### Table of band gaps for crystals that contain fluorine

The table lists the calculated band gaps of 15 crystals that contain fluorine, obtained with PBE in GPAW. Structures had previously been relaxed with PBEsol. Mean atomic masses derive from the formulas, not from the calculations.

| crystal | structure | band gap (eV) | mean atomic mass (u) |
|---|---|---|---|
| MgCuH3F | Amm2 | 0.000 | 18.3 |
| LiAsF6 | R-3 | 5.187 | 24.5 |
| K2YTe2F | Cmmm | 0.977 | 73.5 |
| Cs2NbF6 | P-3m1 | 0.000 | 52.5 |
| Na2CuF4 | P2_1/c | 1.020 | 26.5 |
| NbSF2 | P4/mmm | 0.000 | 40.7 |
| CdF2 | rutile | 2.861 | 50.1 |
| InBTeF4 | F-43m | 0.000 | 47.0 |
| GeF2 | P4_12_12 | 3.955 | 36.9 |
| CaPbF4 | P2_1/m | 4.857 | 53.9 |
| TlNiAgF4 | I4mm | 0.779 | 63.8 |
| CaHf2ZnO4F4 | Cm | 4.115 | 50.2 |
| K2IrF6 | P-3m1 | 0.000 | 42.7 |
| BaBrF | P4/nmm | 5.330 | 78.7 |
| CsMoF3 | cubic perovskite | 0.000 | 57.2 |

No consistent connection between band gap and mean atomic mass appears in the table.